Data set: formation energy and volume per atom of crystals that contain niobium

Included here are 11 crystals that contain niobium, each with its formation energy and volume per atom. The calculations were carried out in Quantum ESPRESSO at the AM05 level.

| crystal | formation energy (eV/atom) | volume per atom (Å³) |
|---|---|---|
| NbVN2 (P-6m2) | -1.2163 | 9.5 |
| TiNbC2 (R-3m) | -0.7987 | 10.4 |
| NbMoCN (P3m1) | -0.5052 | 10.5 |
| ScNbO4 (P-4m2) | -2.9327 | 10.5 |
| YNbO4 (P-4m2) | -2.9236 | 11.4 |
| ZrNbCN (P4/mmm) | -1.1794 | 11.4 |
| NbVC2 (P-6m2) | -0.3199 | 11.7 |
| ZrNbC2 (R-3m) | -0.7938 | 11.8 |
| LiNbO3 (P4mm) | -2.4803 | 12.6 |
| K2TaNbO6 (P4/mmm) | -2.5561 | 12.7 |
| TiNbSi2Ge2 (F222) | -0.5877 | 14.8 |

No consistent link between formation energy and volume per atom is apparent in these data. Of the crystals in the table, 3 contain nitrogen. Their mean volume per atom is 10.5 Å³, whereas the others average 12.0 Å³.